# Crystals of space group Pm that contain nitrogen and their mean nearest-neighbour distance, effective hole mass, lattice parameter b and density

Below are 6 crystals of space group Pm that contain nitrogen. The columns give their mean nearest-neighbour distance, effective hole mass, lattice parameter b and density. These values come from LDA calculations in SIESTA 5.4.2.

| crystal | mean nearest-neighbour distance (Å) | hole mass (mₑ) | b (Å) | density (g/cm³) |
|---|---|---|---|---|
| Sc2ZnSnN4 | 2.0408 | 1.60 | 3.450 | 5.061 |
| ScZnAlSnN4 | 1.9695 | 0.49 | 3.313 | 5.149 |
| Sc4AlInN6 | 2.1707 | 0.63 | 3.132 | 5.225 |
| Al3GaIn4N8 | 1.9595 | 0.47 | 3.294 | 5.892 |
| AlGaIn2N4 | 1.9542 | 0.35 | 3.300 | 6.203 |
| AlGa3In4N8 | 1.9799 | 0.32 | 3.316 | 6.457 |

The largest lattice parameter b belongs to Sc2ZnSnN4, with 3.450 Å. The smallest belongs to Sc4AlInN6, with 3.132 Å. No clear link between the lattice parameter b and the density appears in this table. A similar lattice parameter b does not mean a similar density. ScZnAlSnN4 and AlGa3In4N8 show this. Their lattice parameters b are 3.313 Å and 3.316 Å, their densities 5.149 g/cm³ and 6.457 g/cm³.